## Calculated effective electron mass and minimum direct gap for crystals that contain nitrogen

For 6 crystals that contain nitrogen we have calculated the effective electron mass and minimum direct gap with RPBE, and the runs were done in PySCF. The results are tabulated below. Before these calculations, all structures were relaxed with PBE. No calculation was needed for the mean atomic mass, which is fixed by the formula.

| crystal | mean atomic mass (u) | electron mass (mₑ) | minimum direct gap (eV) |
|---|---|---|---|
| ScAl3Ga2N6 | 29 | 1.02 | 2.969 |
| YScInN3 | 48 | 0.48 | 2.091 |
| YScGaN3 | 41 | 0.38 | 1.886 |
| YScAlN3 | 34 | 0.29 | 1.574 |
| YAl3Ga2N6 | 33 | 0.26 | 2.508 |
| Al3Ga2InN6 | 35 | 0.23 | 1.356 |

Of the crystals listed, ScAl3Ga2N6 has the largest effective electron mass, at 1.02 mₑ, whilst Al3Ga2InN6 has the smallest, at 0.23 mₑ. By and large, the effective electron mass rises with the minimum direct gap. Crystals whose minimum direct gap is larger tend to have an effective electron mass that is larger.

It does not hold for YAl3Ga2N6 against YScGaN3: minimum direct gap 2.508 eV against 1.886 eV, but effective electron mass 0.26 mₑ against 0.38 mₑ, so the effective electron mass of YAl3Ga2N6 is smaller. In the series YScAlN3 0.29 mₑ, YScGaN3 0.38 mₑ, YScInN3 0.48 mₑ, only one element is swapped for the next one down its group, and the effective electron mass increases at every step.